Values of formation energy and lattice parameter a were computed with TPSS in VASP for 10 crystals of space group P4/mmm that contain tantalum. They are listed below.

```
crystal	formation energy (eV/atom)	a (Å)
HfTa	0.2014	2.921
BaTaAsO2	-1.8538	4.216
Ba2TaGaO6	-2.7816	4.038
Ba2ScTaO6	-3.2168	4.118
ZrTaC2	-0.8813	3.242
Ba2LaTaO6	-2.8862	4.375
TaNb2Mo3	-0.1521	3.215
TiTa	0.1318	2.778
Ba2TaInO6	-2.6866	4.150
Ba2TaAlO6	-3.0528	4.019
```

The largest lattice parameter a in the table is that of Ba2LaTaO6, 4.375 Å, and the smallest is that of TiTa, 2.778 Å. A larger lattice parameter a usually goes together with a lower formation energy in this table.

The trend is broken by BaTaAsO2 and Ba2TaAlO6. With 4.216 Å, BaTaAsO2 has a larger lattice parameter a than Ba2TaAlO6 with 4.019 Å, but the formation energy of BaTaAsO2 (-1.8538 eV/atom) is higher than that of Ba2TaAlO6 (-3.0528 eV/atom). For Ba2TaAlO6 4.019 Å, Ba2TaGaO6 4.038 Å, Ba2TaInO6 4.150 Å, where only one element changes down its group, the lattice parameter a becomes larger at every step. The 6 crystals that contain oxygen have a mean lattice parameter a of 4.153 Å. For the others, the mean is 3.039 Å.